The table lists 9 single layers together with their band gap and electron affinity, calculated with r2SCAN in GPAW 26.7.0. The structures used here are those obtained earlier by relaxation with r2SCAN+rVV10.

```
crystal   band gap (eV)  electron affinity (eV)
PtTeSe             0.66                   4.914
MoTe2              1.16                   3.885
Ag2WSe4            1.31                   3.981
Ge4TeSe3           1.33                   3.290
SnPS3              1.90                   4.045
WS2                1.97                   3.970
SiC                2.90                   2.271
CdI2               2.92                   3.716
BN                 5.24                   0.803
```

With respect to the electron affinity, the extremes are PtTeSe at 4.914 eV and BN at 0.803 eV. A larger electron affinity goes, as a rule, with a smaller band gap. The tendency does not hold for SnPS3 and MoTe2. With an electron affinity of 4.045 eV, SnPS3 exceeds MoTe2 (3.885 eV), but the band gap of SnPS3, 1.90 eV, is larger than that of MoTe2, 1.16 eV. A further exception is WS2, whose electron affinity of 3.970 eV is larger than the 3.290 eV of Ge4TeSe3, while its band gap of 1.97 eV is larger than that of Ge4TeSe3 (1.33 eV).